# Crystals of space group R-3: refractive index, effective electron mass and Young's modulus

The 14 crystals of space group R-3 in the following table were each treated with PBEsol in VASP, and the table shows the calculated refractive index, effective electron mass and Young's modulus.

| crystal | long-wavelength refractive index | electron mass (mₑ) | Young's modulus (GPa) |
|---|---|---|---|
| RbPF6 | 1.39 | 0.6 | 20.0 |
| LiPF6 | 1.39 | 0.8 | 43.6 |
| SrCaC2O6 | 1.65 | 1.6 | 71.6 |
| SnSiO3 | 2.15 | 0.9 | 93.6 |
| CaZnC2O6 | 1.76 | 1.0 | 107.0 |
| LiAlC2O6 | 1.70 | 1.1 | 134.7 |
| Sr6Li2SbAsO12 | 1.94 | 0.4 | 137.9 |
| CaSnO3 | 1.97 | 0.4 | 151.0 |
| CaAl2SnO6 | 1.79 | 0.4 | 171.7 |
| TaNbAg2O6 | 2.78 | 0.4 | 184.4 |
| Mg3SeO6 | 1.87 | 0.5 | 208.1 |
| AlGaIn2O6 | 2.14 | 0.2 | 220.1 |
| MgGeO3 | 1.90 | 0.3 | 252.2 |
| Al3GaO6 | 1.84 | 0.4 | 278.5 |

The Young's modulus ranges from 20.0 GPa for RbPF6 to 278.5 GPa for Al3GaO6. The Young's modulus and the effective electron mass broadly move in opposite directions. A crystal with a higher Young's modulus will usually have a smaller effective electron mass, though not always. LiAlC2O6 and RbPF6 go against this tendency. The Young's modulus is higher for LiAlC2O6 (134.7 GPa) than for RbPF6 (20.0 GPa), whereas the effective electron mass of LiAlC2O6, 1.1 mₑ, is larger than that of RbPF6, 0.6 mₑ. The 4 crystals that contain aluminium have a mean Young's modulus of 201.2 GPa, compared with 126.9 GPa for the others.